The table below has 13 crystals of four elements in it. The columns are band gap and effective hole mass. None of it is measured. It all comes from SCAN runs in GPAW 26.7.0. Before these runs, the structures had already been relaxed, using PBE.

| crystal | band gap (eV) | hole mass (mₑ) |
|---|---|---|
| AgHgAsS3 (Cc) | 1.40 | 1.158 |
| Al3SbAsP (P3m1) | 0.82 | 0.252 |
| Sr2ZrTiO6 (Fm-3m) | 2.89 | 1.266 |
| LiCuHgI4 (P222) | 0.83 | 0.837 |
| MgZn2CdSe4 (P-42m) | 1.69 | 0.330 |
| Mg2GeSnO6 (R3) | 2.83 | 2.082 |
| Hf2SiGeO8 (Immm) | 2.06 | 1.693 |
| KAs4IO6 (P6/mmm) | 2.77 | 1.097 |
| BeCd3Se2S2 (P3m1) | 1.38 | 0.451 |
| Ca2ZrTiO6 (Fm-3m) | 2.95 | 1.268 |
| Ga10SbAsP8 (Pm) | 0.57 | 0.198 |
| Al4SbAsP2 (Cm) | 1.06 | 0.266 |
| Ba2ZrTiO6 (Fm-3m) | 2.73 | 1.215 |

Now compare the effective hole mass with the band gap. A larger effective hole mass mostly comes with a larger band gap. Here's an exception. The effective hole mass of LiCuHgI4, 0.837 mₑ, is larger than the 0.330 mₑ of MgZn2CdSe4. Even so, the band gap of LiCuHgI4 is smaller: 0.83 eV, where MgZn2CdSe4 has 1.69 eV. One more case is Mg2GeSnO6 against Ca2ZrTiO6. The effective hole mass goes 2.082 mₑ for Mg2GeSnO6 and 1.268 mₑ for Ca2ZrTiO6. The band gap goes 2.83 eV for Mg2GeSnO6 and 2.95 eV for Ca2ZrTiO6. So Mg2GeSnO6 has the larger effective hole mass, but its band gap is smaller. There are 6 crystals here that contain oxygen. On average their effective hole mass is 1.437 mₑ, against 0.499 mₑ for the remaining ones. Take Ca2ZrTiO6 1.268 mₑ, Sr2ZrTiO6 1.266 mₑ, Ba2ZrTiO6 1.215 mₑ. One element swaps for the next one down the group. The effective hole mass falls each time. The effective hole mass runs from 0.198 mₑ for Ga10SbAsP8 up to 2.082 mₑ for Mg2GeSnO6.